This table holds calculated values, not measured ones: the band gap, ionisation energy and electron affinity of 10 sheets that contain tellurium, obtained with PBE0@PBE in GPAW 26.7.0. The crystal structures used here had already been relaxed with r2SCAN+D3(BJ).

| crystal | form | band gap (eV) | ionisation energy (eV) | electron affinity (eV) |
|---|---|---|---|---|
| BiSb3Te3Se3 | 2 layers | 1.2 | 5.466 | 4.28 |
| Bi2Sb2Te5S | single layer | 1.7 | 5.612 | 3.95 |
| BiSb3Te6 | single layer | 1.8 | 5.608 | 3.84 |
| Bi2Sb4Te3Se6 | single layer | 1.8 | 6.028 | 4.25 |
| Bi5SbTe9 | single layer | 1.8 | 5.809 | 3.98 |
| Bi3SbTe6 | single layer | 1.9 | 5.863 | 3.95 |
| In2Te5 | 2 layers | 2.2 | 5.686 | 3.52 |
| Ga5InTe6 | 2 layers | 2.2 | 5.582 | 3.40 |
| Ga4TeSe3 | 2 layers | 2.7 | 5.911 | 3.25 |
| GaTe | single layer | 2.8 | 5.659 | 2.88 |

A larger electron affinity usually goes with a smaller band gap here. Compare Bi2Sb4Te3Se6 with Bi2Sb2Te5S. Although Bi2Sb4Te3Se6 has the larger electron affinity, 4.25 eV against 3.95 eV, its band gap of 1.8 eV is larger than that of Bi2Sb2Te5S, 1.7 eV. Of all the crystals here, GaTe has the largest band gap (2.8 eV), while BiSb3Te3Se3 has the smallest (1.2 eV). Averaged over the 3 crystals that contain gallium, the band gap is 2.6 eV, compared with 1.8 eV for the remaining crystals.